**Change in volume per atom and distance to the site's neighbours of sulfur-doped crystals: calculated values**

We calculated the change in volume per atom and distance to the site's neighbours of 19 sulfur-doped crystals using LDA as implemented in CP2K. The table below collects the values.

```
crystal       crystal structure                     defect  change in volume (%)  mean distance to neighbours (Å)
GaIn5As5P                  P3m1  S-doped, cell of 36 atoms                  0.16                            2.610
P                          Cmce  S-doped, cell of 24 atoms                 -1.43                            2.312
In3SbAsP                     Pm  S-doped, cell of 24 atoms                  0.24                            2.632
ZnCd5Hg2Se8                  Cm  S-doped, cell of 32 atoms                 -0.78                            2.524
HgSe                zinc blende  S-doped, cell of 54 atoms                 -0.47                            2.544
Al2B3As5                    R3m  S-doped, cell of 30 atoms                  0.27                            2.325
Ga3As2P                    Pmm2  S-doped, cell of 24 atoms                  0.59                            2.442
Al5AsP4                     R3m  S-doped, cell of 30 atoms                 -0.49                            2.414
Cs2AgSbBr6                Fm-3m  S-doped, cell of 30 atoms                 -2.17                            2.401
ZnCu2SiTe4                I-42m  S-doped, cell of 32 atoms                 -2.41                            2.285
GeSb2Te2Se2                 R3m  S-doped, cell of 28 atoms                 -0.64                            2.922
GaAl3N4                   Pm-3m  S-doped, cell of 32 atoms                  6.05                            2.247
Sb2Te2Se                   R-3m  S-doped, cell of 65 atoms                 -0.25                            2.932
Sc2Ge2Te5                 P-3m1  S-doped, cell of 36 atoms                 -1.63                            2.755
AlGa4As5                    I-4  S-doped, cell of 30 atoms                  0.55                            2.444
Bi2Sb2Te5Se                  Cm  S-doped, cell of 30 atoms                 -1.27                            2.756
In3AsP2                    Pmm2  S-doped, cell of 24 atoms                  1.30                            2.614
Sc2Ge3Te3Se3               C2/m  S-doped, cell of 33 atoms                 -0.68                            2.766
Sb4Te5Se                    R3m  S-doped, cell of 40 atoms                 -0.45                            2.728
```

No crystal in the table exceeded the distance to the site's neighbours of S-doped Sb2Te2Se, which came to 2.932 Å, and none fell below the 2.247 Å of S-doped GaAl3N4. There was no obvious pattern connecting the distance to the site's neighbours to the change in volume per atom in this set. For the 3 crystals that contain germanium, the average distance to the site's neighbours was 2.814 Å. The remaining crystals averaged 2.513 Å.